Point defects in crystals that contain indium, calculated defect formation energy, maximum shift of a host atom and outward shift of the neighbours

In the table below, 15 point defects in crystals that contain indium are listed together with their defect formation energy, maximum shift of a host atom and outward shift of the neighbours, which were calculated with PBEsol using the unnamed plane-wave code.

```
crystal       crystal structure                                               defect  defect formation energy (eV)  max. shift of a host atom (Å)  mean outward shift of neighbours (Å)
ScIn2Cu3O6                 C2/m                  Sc-on-In antisite, cell of 36 atoms                         -5.02                           0.06                                -0.056
InBiSe3                       –           In-on-Bi antisite, sheet, cell of 35 atoms                         -0.29                           0.14                                -0.140
Ga4In3Sb6As                  Cm    Ga-on-In antisite (site 3 of 3), cell of 28 atoms                         -0.14                           0.15                                -0.132
InAgSe2                   I-42d                  In-on-Ag antisite, cell of 32 atoms                          0.71                           0.12                                 0.069
Ga3In2Sb5                   R3m    Ga-on-Sb antisite (site 1 of 5), cell of 30 atoms                          1.02                           0.20                                -0.178
Ga4InCu3O8                 Pmm2           Cu vacancy (site 1 of 3), cell of 31 atoms                          1.03                           0.08                                 0.081
Ga4In2Sb3P3                Pmm2           Sb vacancy (site 2 of 2), cell of 23 atoms                          1.71                           0.60                                -0.351
In7As6P                      R3     P-on-In antisite (site 2 of 3), cell of 28 atoms                          2.07                           0.13                                -0.119
Al4In4Sb5As3                R3m    In-on-Sb antisite (site 3 of 5), cell of 48 atoms                          2.20                           0.06                                 0.000
In2AsP                    P-4m2                         As vacancy, cell of 31 atoms                          2.41                           0.46                                -0.342
MnInNi2                 Heusler                         In vacancy, cell of 31 atoms                          2.55                           0.23                                -0.235
AlGa2In2P5                   Cm  P vacancy (next to 2 Ga and 2 In), cell of 29 atoms                          2.72                           0.49                                -0.190
YScInN3                    P3m1    In-on-Sc antisite (site 1 of 2), cell of 36 atoms                          4.45                           0.09                                 0.062
Al2GaInN4                 P-42m                         In vacancy, cell of 63 atoms                          6.01                           0.05                                 0.039
AlGa3In4N8                   Cm           In vacancy (site 1 of 4), cell of 31 atoms                          6.35                           0.18                                 0.091
```

The largest maximum shift of a host atom in the table is found for the Sb vacancy in Ga4In2Sb3P3 (0.60 Å), the smallest for the In vacancy in Al2GaInN4 (0.05 Å). A larger outward shift of the neighbours tends to go with a smaller maximum shift of a host atom in this table. This does not hold for the In vacancy in AlGa3In4N8 and the Sc-on-In antisite in ScIn2Cu3O6. The outward shift of the neighbours of the In vacancy in AlGa3In4N8 is larger (0.091 Å against -0.056 Å), but its maximum shift of a host atom is larger (0.18 Å against 0.06 Å). The defects are neutral, and their energies refer to atoms exchanged with the pure elements.